Calculated data: maximum atomic spin moments of 10 crystals of space group I4/mmm. Method: WC. Program: FLEUR. The crystal structures come from an earlier relaxation with r2SCAN. Mean atomic mass does not depend on the calculations. The formula fixes it.

| crystal | mean atomic mass (u) | max. spin moment of an atom (μB) |
|---|---|---|
| Fe2PdPt5 | 149.19 | 3.27 |
| MnCo5Pd2 | 70.31 | 3.21 |
| CuF | 41.27 | 0.00 |
| MnCo5Pt2 | 92.47 | 3.06 |
| Fe2NiPt5 | 143.22 | 3.20 |
| LuMn2Si2 | 68.20 | 1.88 |
| KFe2As2 | 60.13 | 1.27 |
| VBe12 | 12.24 | 0.38 |
| MnCo5Ni2 | 58.37 | 2.78 |
| FeCo2Pd | 70.03 | 2.79 |

The maximum atomic spin moment of Fe2PdPt5 is 3.27 μB, the largest here. The maximum atomic spin moment of CuF is 0.00 μB, the smallest here. A larger maximum atomic spin moment mostly goes with a higher mean atomic mass in this table. An example that breaks the trend is MnCo5Pd2, whose maximum atomic spin moment of 3.21 μB is larger than the 3.06 μB of MnCo5Pt2, but whose mean atomic mass of 70.31 u is lower than the 92.47 u of MnCo5Pt2.